Each row is one of 19 crystals that contain molybdenum. The columns give maximum zone-centre phonon frequency without LO shift and Debye temperature. Every value was calculated with PET-OMAD-S, using UPET.

```
crystal              max. phonon at Γ, no LO shift (cm⁻¹)  elastic Debye temperature (K)
Ag2Mo3 (C2/m)                                      215.16                            289
WMoO5 (Amm2)                                       774.70                            485
TiNbMo4 (P2/m)                                     268.54                            372
WMoC (I-4m2)                                       741.81                            464
Na2MoSiO6 (R-3)                                    920.05                            827
Ti2MoCN2 (I4/mmm)                                  603.45                            750
W3MoN4 (P-6m2)                                     537.94                            437
TaMoN2 (Pmma)                                      650.67                            561
ZrMo5N6 (C2/m)                                     617.27                            695
Ti2PtMoSi4 (Pm)                                    476.53                            381
GaMo6Sb (Pm-3)                                     257.98                            462
ZrMo2 (cubic Laves)                                318.40                            272
TaMo3 (P4/mmm)                                     245.66                            348
TaW2Mo (Cmm2)                                      226.81                            313
AgMo (Cmmm)                                        210.73                            314
TiMo2N (P4/nmm)                                    649.39                            524
Ti2MoN3 (P-3m1)                                    589.14                            666
TaMo3N4 (P2/m)                                     608.45                            661
IrMoGe2 (P2_1)                                     294.92                            334
```

The trend is positive. A higher maximum zone-centre phonon frequency without LO shift usually comes with a higher Debye temperature. Compare WMoO5 with Ti2MoCN2. The maximum zone-centre phonon frequency without LO shift of WMoO5 is higher, at 774.70 cm⁻¹ against 603.45 cm⁻¹. The Debye temperature of WMoO5 is lower, at 485 K against 750 K. This breaks the trend. WMoC and Ti2MoN3 form another exception. WMoC has the higher maximum zone-centre phonon frequency without LO shift, at 741.81 cm⁻¹ against 589.14 cm⁻¹. Yet its Debye temperature is lower, at 464 K against 666 K. At the top of the maximum zone-centre phonon frequency without LO shift range is Na2MoSiO6, with 920.05 cm⁻¹. At the bottom is AgMo, with 210.73 cm⁻¹. A mean maximum zone-centre phonon frequency without LO shift of 608.04 cm⁻¹ holds for the 7 crystals that contain nitrogen. The remaining ones average 412.61 cm⁻¹.